# Calculated maximum atomic spin moments for crystals that contain fluorine

Here are 17 crystals that contain fluorine. The columns show maximum atomic spin moments. These are calculated values. The method is r2SCAN, and the program is VASP 6.6.1. The crystal structures were relaxed beforehand with PBE+U. The mean atomic mass is known from the formula alone. The calculations do not produce it.

```
crystal,max. spin moment of an atom (μB),mean atomic mass (u)
CrAuF4 (P2_1/m),3.0,54.16
Mn2Sn4O9F2 (C2/m),4.6,45.10
K4FeCu3F12 (Amm2),4.2,31.54
Cs2KNi3F9 (P6_3/mmc),1.7,43.47
SrNiF4 (Cmc2_1),1.7,37.05
Mn4Pb2O9F2 (C2/m),2.9,48.01
CsTl2FeF5 (P4/mbm),3.7,76.94
LiNi2O2F (P4/nmm),1.6,29.22
Rb2MnAgF6 (Fm-3m),4.0,44.77
CsK3Cr2F12 (P-4m2),1.9,32.34
NaFe2F7 (Cmmm),4.2,26.77
LiMgMnF6 (C2/c),3.8,22.24
CsRb2MnF7 (P4/mbm),2.8,44.71
Ni3AgF7 (Imma),1.8,37.90
Cs2TiCo3F12 (C2/m),2.8,39.91
CrAu2F6 (P4_2/mnm),2.9,62.21
CrAgOF3 (P2_1),2.6,38.81
```

The top value of the maximum atomic spin moment belongs to Mn2Sn4O9F2: 4.6 μB. The bottom value belongs to LiNi2O2F: 1.6 μB. Sort the crystals by mean atomic mass. The maximum atomic spin moment then shows no clear order.